# Density of states near the Fermi level and defect formation energy of nitrogen vacancies

The table lists the density of states near the Fermi level and defect formation energy of 18 nitrogen vacancies, calculated with PBEsol in Quantum ESPRESSO 7.5.

| crystal | crystal structure | defect | DOS within 0.4 eV of the Fermi level (states/eV per atom) | defect formation energy (eV) |
|---|---|---|---|---|
| B5As2N3 | R3m | N vacancy (site 3 of 3), cell of 39 atoms | 0.06 | 1.05 |
| AlBAsN | Cm | N vacancy, cell of 35 atoms | 0.16 | 3.94 |
| TaN | P-62m | N vacancy, cell of 35 atoms | 0.19 | 0.97 |
| HfTiCN | P4/mmm | N vacancy, cell of 31 atoms | 0.27 | 2.82 |
| Hf4CN3 | I4/mmm | N vacancy (site 1 of 2), cell of 31 atoms | 0.28 | 3.93 |
| Ti2CN | P-3m1 | N vacancy (site 2 of 2), cell of 47 atoms | 0.30 | 2.96 |
| HfN | I4/mmm | N vacancy, −1% biaxial strain in the (001) plane, cell of 31 atoms | 0.31 | -0.34 |
| Nb3CN2 | P-6m2 | N vacancy, cell of 23 atoms | 0.36 | 4.12 |
| HfNbN2 | P-6m2 | N vacancy, cell of 35 atoms | 0.36 | 3.22 |
| Hf2TiN3 | P-3m1 | N vacancy (next to 3 Hf and 3 Ti), cell of 23 atoms | 0.37 | 3.29 |
| Zr2TiN3 | P-3m1 | N vacancy (next to 6 Zr), cell of 23 atoms | 0.39 | 3.59 |
| ZrTi5N6 | P-3m1 | N vacancy (site 2 of 3), cell of 47 atoms | 0.39 | 2.92 |
| Nb5C2N3 | P-6m2 | N vacancy (site 2 of 2), cell of 39 atoms | 0.43 | 4.51 |
| TiVCN | R3m | N vacancy, cell of 27 atoms | 0.44 | 1.91 |
| TiMoN2 | P3m1 | N vacancy (site 1 of 4), cell of 31 atoms | 0.49 | 3.74 |
| CrMoN2 | P3m1 | N vacancy (site 4 of 4), cell of 31 atoms | 0.54 | 1.51 |
| Ti2AlN | P6_3/mmc | N vacancy, cell of 31 atoms | 0.55 | 5.08 |
| Ti2TaWN2 | P4mm | N vacancy (next to 4 Ta, 1 Ti and 1 W), cell of 23 atoms | 0.75 | 2.07 |

The N vacancy in Ti2AlN has the highest defect formation energy in the table, at 5.08 eV, and the N vacancy in HfN the lowest, at -0.34 eV. We see no clear trend linking the defect formation energy to the density of states near the Fermi level in these data. The mean defect formation energy is 3.95 eV over the 3 crystals that contain niobium and 2.63 eV over the others. The defects carry no charge. Their energies assume that atoms are exchanged with the pure elements.